The table covers 12 crystals that contain ruthenium. Its columns give the mean nearest-neighbour distance and density, as calculated with vdW-DF-cx in SIESTA. The mean atomic mass comes from the formula alone, not from the calculations. Not every crystal listed here is known to be possible to make. Calculations of this kind cannot decide this, and some of the crystals exist only on paper.

| crystal | structure | mean atomic mass (u) | mean nearest-neighbour distance (Å) | density (g/cm³) |
|---|---|---|---|---|
| ZrAl2Ru | F-43m | 62 | 2.74 | 6.43 |
| RuMo | R-3m | 99 | 2.74 | 11.26 |
| HfAl2Ru | F-43m | 83 | 2.73 | 8.81 |
| TaRuWMo | F-43m | 140 | 2.73 | 14.95 |
| AlRu | NiAs type | 64 | 2.56 | 7.63 |
| Al6Cu2Ru | I4/mmm | 43 | 2.52 | 4.35 |
| Ru4Ge3Sn | R3 | 93 | 2.51 | 10.12 |
| Ga3Ru | P4_2/mnm | 78 | 2.46 | 7.24 |
| NiRuSi2 | P2_1 | 54 | 2.38 | 7.35 |
| Ba2LaRuO6 | P-1 | 61 | 2.16 | 6.51 |
| AlRuBi2O6 | P4/mmm | 64 | 2.07 | 9.21 |
| VRuO4 | Cmmm | 36 | 1.90 | 5.98 |

Crystals with a higher density mostly have a higher mean atomic mass as well. The tendency does not hold for NiRuSi2 and ZrAl2Ru. The density of NiRuSi2 is higher: 7.35 g/cm³ against 6.43 g/cm³. But its mean atomic mass is lower: 54 u against 62 u. Although its atoms are heavier, ZrAl2Ru is less dense than NiRuSi2. Its atoms take up more room, 15.91 Å³ per atom against 12.20 Å³. Since density is mean atomic mass over volume per atom, this explains the difference. TaRuWMo has the highest density in the table (14.95 g/cm³). The lowest belongs to Al6Cu2Ru (4.35 g/cm³).